Results for crystals that contain silicon: volume per atom and density

The table lists volume per atom and density for 11 crystals that contain silicon. I calculated every value with PW91, running Quantum ESPRESSO.

| crystal | structure | volume per atom (Å³) | density (g/cm³) |
|---|---|---|---|
| CaIn2Si2 | P4mm | 28.380 | 3.81 |
| Si6GeSn | P-42m | 22.524 | 3.32 |
| SiO2 | C222_1 | 15.616 | 2.13 |
| Ti3TaSi4 | Pmmm | 15.034 | 6.03 |
| Ti3WSi4 | Pmmm | 14.716 | 6.20 |
| TiMoSi2 | Pmmm | 14.501 | 5.73 |
| Ti3VSi4 | Pmmm | 14.266 | 4.47 |
| SiO2 | P6_222 | 13.967 | 2.38 |
| V3Si | Pm-3n | 12.969 | 5.79 |
| SiC | WC type | 9.186 | 3.62 |
| SiO2 | rutile | 8.011 | 4.15 |

The volume per atom and the density don't seem to be related in any clear way here. Density is the mean atomic mass divided by the volume per atom. With the mass in u and the volume in Å³, multiplying by 1.6605 gives g/cm³. Of all the crystals here, CaIn2Si2 has the largest volume per atom (28.380 Å³) and SiO2 (rutile) the smallest (8.011 Å³).